Calculated mean nearest-neighbour distance and band gap of crystals that contain lutetium

For 17 crystals that contain lutetium, the mean nearest-neighbour distance and band gap were calculated with r2SCAN, using VASP, and the results are collected in the following table.

| crystal | structure | mean nearest-neighbour distance (Å) | band gap (eV) |
|---|---|---|---|
| LuPb2AsS6 | P4/mmm | 2.5982 | 0.00 |
| LuPd3 | Cu3Au type | 2.8690 | 0.00 |
| Lu2VAsS8 | I-4m2 | 2.2604 | 1.03 |
| LuYIn6 | P4/mmm | 3.2315 | 0.00 |
| Lu3AlN | Pm-3m | 2.5014 | 0.00 |
| LuSiO | R-3m | 2.2655 | 0.88 |
| LuPt2Si2 | I4/mmm | 2.5202 | 0.00 |
| LuCo3B2 | P6/mmm | 2.1876 | 0.00 |
| LuSc2AlN4 | I-4m2 | 2.1708 | 0.65 |
| Na3LuF6 | P2_1/c | 2.1644 | 6.44 |
| Lu2SO2 | P-3m1 | 2.3383 | 3.55 |
| LuZrHf2 | Pmm2 | 3.1717 | 0.00 |
| LuTaSiGeO8 | I-4m2 | 1.7651 | 3.86 |
| LuY | WC type | 3.4829 | 0.00 |
| La2LuAlO6 | P-6m2 | 2.0952 | 3.84 |
| La4LuSc3O12 | P-1 | 2.1670 | 4.37 |
| LuNi2B2C | I4/mmm | 1.8408 | 0.00 |

The table shows a broad inverse tendency: where the mean nearest-neighbour distance is larger, the band gap is usually smaller. One departure concerns Lu2SO2 and LuNi2B2C. With a mean nearest-neighbour distance of 2.3383 Å, Lu2SO2 exceeds LuNi2B2C (1.8408 Å), while its band gap, at 3.55 eV, is larger than that of LuNi2B2C, at 0.00 eV. Within this set, the largest mean nearest-neighbour distance belongs to LuY (3.4829 Å), while the smallest mean nearest-neighbour distance is found for LuTaSiGeO8 (1.7651 Å).